This table summarizes formation energy, density, lattice thermal conductivity at 300 K and mean nearest-neighbour distance of 18 crystals of space group P3m1, as computed at the PBEsol level with VASP 6.6.1.

```
crystal,formation energy (eV/atom),density (g/cm³),lattice thermal conductivity at 300 K (W/(m K)),mean nearest-neighbour distance (Å)
B3SbAs2,0.17,5.6,313.8,2.091
AlGaBAs3,-0.06,4.7,25.2,2.265
AlGa2InSb4,-0.08,5.3,11.5,2.678
Al2GaInSb4,-0.08,4.9,11.8,2.685
Al5GaSb6,-0.11,4.4,30.4,2.665
Al2Ga4Sb3P3,-0.17,4.5,13.1,2.456
GaInP2,-0.26,4.5,41.4,2.405
Cd2HgTe3,-0.30,6.5,2.4,2.814
ScIn5N6,-0.32,6.4,58.0,2.139
ScIn3N4,-0.46,6.1,53.8,2.131
Al2AsP,-0.49,3.1,45.1,2.395
Al3AsP2,-0.52,2.8,46.2,2.382
MgCdHgSe3,-0.65,5.7,1.9,2.610
Mg2TeSe,-1.00,3.6,8.0,2.627
AlB3N4,-1.11,3.4,168.3,1.584
Al2GaN3,-1.20,4.3,130.7,1.904
GaAl3N4,-1.29,4.0,147.2,1.902
YScGaN3,-1.30,5.9,5.2,2.239
```

The data show a tendency for lattice thermal conductivity at 300 K to be lower where mean nearest-neighbour distance is larger. An exception is Al5GaSb6, whose mean nearest-neighbour distance of 2.665 Å exceeds that of YScGaN3 (2.239 Å), yet whose lattice thermal conductivity at 300 K (30.4 W/(m K)) is higher than that of YScGaN3 (5.2 W/(m K)). The highest lattice thermal conductivity at 300 K in the table belongs to B3SbAs2 (313.8 W/(m K)), the lowest to MgCdHgSe3 (1.9 W/(m K)). The mean nearest-neighbour distance barely separates B3SbAs2 (2.091 Å) from ScIn3N4 (2.131 Å), whereas the lattice thermal conductivity at 300 K does (313.8 W/(m K) versus 53.8 W/(m K)).